The formation energy, minimum direct gap, lattice parameter c and mean nearest-neighbour distance reported here for 8 crystals of space group P2_1 that contain oxygen are calculated values. I obtained them with PBE, as implemented in CP2K 2026.2, and list them in the table.

| crystal | formation energy (eV/atom) | minimum direct gap (eV) | c (Å) | mean nearest-neighbour distance (Å) |
|---|---|---|---|---|
| HfTiO4 | −3.28 | 2.586 | 5.182 | 1.9889 |
| ZrHfO4 | −3.53 | 3.742 | 5.330 | 2.0792 |
| LuTaO4 | −3.21 | 3.413 | 5.374 | 2.0280 |
| YTaO4 | −3.24 | 3.372 | 5.407 | 2.0339 |
| YNbO4 | −3.07 | 3.061 | 5.427 | 2.0232 |
| HfSiO4 | −3.06 | 4.982 | 5.816 | 1.6821 |
| TiSiO4 | −2.81 | 3.603 | 7.591 | 1.6915 |
| SiPbO4 | −1.62 | 0.939 | 8.203 | 1.8007 |

I find the largest lattice parameter c for SiPbO4 (8.203 Å) and the smallest lattice parameter c for HfTiO4 (5.182 Å). As a rule, though not without exception, a crystal with a larger lattice parameter c also has a higher formation energy here. I find a departure from this tendency in ZrHfO4 and HfTiO4. The lattice parameter c is 5.330 Å for ZrHfO4 and 5.182 Å for HfTiO4, so it is larger for ZrHfO4, yet the formation energy of ZrHfO4, −3.53 eV/atom, is lower than the −3.28 eV/atom of HfTiO4. I find a mean lattice parameter c of 7.203 Å for the 3 crystals that contain silicon, and of 5.344 Å for the rest.